Scope: 18 indium vacancies. Quantities: maximum gap near the Fermi level and maximum shift of a host atom. Method: PBEsol, run in GPAW.

```
crystal       crystal structure                                                                              defect  max. gap near the Fermi level (eV)  max. shift of a host atom (Å)
AlIn2As3                  I-4m2                                                        In vacancy, cell of 29 atoms                                0.33                            0.5
In4AsP3                     R3m  In vacancy (site 3 of 4), +1% biaxial strain in the (0001) plane, cell of 31 atoms                                0.24                            0.5
VInC2                      P3m1                                                        In vacancy, cell of 35 atoms                                0.48                            0.6
AlInAs2                     R3m                                          In vacancy (site 1 of 2), cell of 31 atoms                                0.47                            0.4
Al3In2Sb2As3                 Cm                                         In vacancy (next to 4 As), cell of 29 atoms                                0.66                            0.4
Al3InN4                   P-43m                                                        In vacancy, cell of 31 atoms                                1.63                            0.0
Al2InAsP2                  Imm2                                                        In vacancy, cell of 29 atoms                                0.75                            0.6
In3AsP2                    P3m1                                 In vacancy (next to 3 As and 1 P), cell of 23 atoms                                0.25                            0.4
In2CdO4                  spinel                                                        In vacancy, cell of 27 atoms                                0.85                            0.3
ZnIn2Se4                    I-4                                          In vacancy (site 1 of 2), cell of 34 atoms                                0.25                            1.4
AlGa3In2As6                  Pm                                          In vacancy (site 1 of 2), cell of 23 atoms                                0.25                            0.5
GaInCu2Te4                  I-4                                                        In vacancy, cell of 31 atoms                                0.26                            0.3
InBiSe3                       –                                                 In vacancy, sheet, cell of 19 atoms                                0.77                            0.9
InBiS3                   P2_1/m                                                        In vacancy, cell of 29 atoms                                1.30                            1.1
AlIn2P3                    P3m1                                          In vacancy (site 2 of 2), cell of 23 atoms                                1.08                            0.3
AlIn3P4                   P-43m                                                        In vacancy, cell of 31 atoms                                1.09                            0.3
Zn2InCuSe4                I-42m                                                        In vacancy, cell of 31 atoms                                0.46                            0.2
AlGaIn2S6                    R3                                          In vacancy (site 1 of 2), cell of 29 atoms                                0.65                            1.0
```

The In vacancy in Al3InN4 has the largest maximum gap near the Fermi level in the table, 1.63 eV, and the In vacancy in In4AsP3 the smallest, 0.24 eV. For these crystals, the maximum gap near the Fermi level is not a useful indicator of the maximum shift of a host atom.